This table holds calculated density and effective hole mass for 10 crystals of three elements. The method is rVV10, and the program is the unnamed code.

| crystal | structure | density (g/cm³) | hole mass (mₑ) |
|---|---|---|---|
| W2MoTe6 | P3m1 | 8.483 | 1.4 |
| Si2Te3S | Cm | 3.968 | 1.2 |
| MgSn3O4 | Amm2 | 4.993 | 1.0 |
| CrClO | Pmmn | 3.571 | 1.0 |
| W3Te5O | Cm | 8.895 | 0.9 |
| CdSnO2 | P4/nmm | 6.411 | 0.9 |
| CdSnO2 | P4mm | 6.093 | 0.8 |
| ZnPbSe2 | P6_3mc | 6.315 | 0.8 |
| ZnSn3O4 | Pmm2 | 5.492 | 0.7 |
| SnPBr | P3m1 | 4.620 | 0.5 |

The density ranges from 3.571 g/cm³ for CrClO up to 8.895 g/cm³ for W3Te5O. No clear link between the effective hole mass and the density shows up in these rows. The 3 crystals that contain tellurium have a mean density of 7.115 g/cm³. The others average 5.356 g/cm³.